### Band gap and ionisation energy for a set of films with (0001) faces

Using PBEsol in GPAW, we obtained the band gap and ionisation energy of 16 films with (0001) faces. The table shows them.

```
crystal	crystal structure	film	band gap (eV)	ionisation energy (eV)
Ge(0001)	P6_3/mmc	9.9 Å, H-capped	0.18	4.3
Ge4H(0001)	–	13 Å, H-capped, H at the surface	0.20	4.3
SrCd2As2(0001)	P-3m1	7.3 Å	0.27	4.3
Sn(0001)	P6_3/mmc	7.5 Å, H-capped	0.31	4.7
GaAs(0001)	R-3m	6.7 Å	0.59	4.5
SiGe(0001)	R-3m	12.8 Å, H-capped	0.91	4.6
Li3Bi(0001)	P6_3/mmc	8.5 Å	0.92	3.0
In2O3(0001)	R-3c	12.1 Å	1.30	6.4
Al2S3(0001)	R-3c	10.9 Å	1.30	7.0
In2S3(0001)	R-3c	8.8 Å	1.74	6.8
Si3N4(0001)	–	7 Å, N at the surface	1.94	5.8
Y2O3(0001)	R-3c	5.0 Å	2.15	3.4
GeO2(0001)	P3_221	19.0 Å	3.38	8.4
SiO2(0001)	P3_121	7.3 Å	3.65	8.5
Al2O3(0001)	R-3c	8.7 Å	4.86	6.6
CO2(0001)	P3_221	4.6 Å	5.43	9.2
```

The ionisation energy ranges from 3.0 eV for Li3Bi(0001) to 9.2 eV for CO2(0001). In most cases, a larger band gap goes with a higher ionisation energy. Compare Y2O3(0001) with Sn(0001). The band gap of Y2O3(0001) is larger, at 2.15 eV against 0.31 eV. But its ionisation energy is lower, at 3.4 eV against 4.7 eV. Another exception involves Li3Bi(0001) and Ge(0001). Li3Bi(0001) has the larger band gap, with 0.92 eV compared with 0.18 eV for Ge(0001). Even so, its ionisation energy of 3.0 eV is lower than the 4.3 eV of Ge(0001). For the 6 crystals that contain oxygen, the ionisation energy averages 7.1 eV. The remaining crystals average 4.9 eV.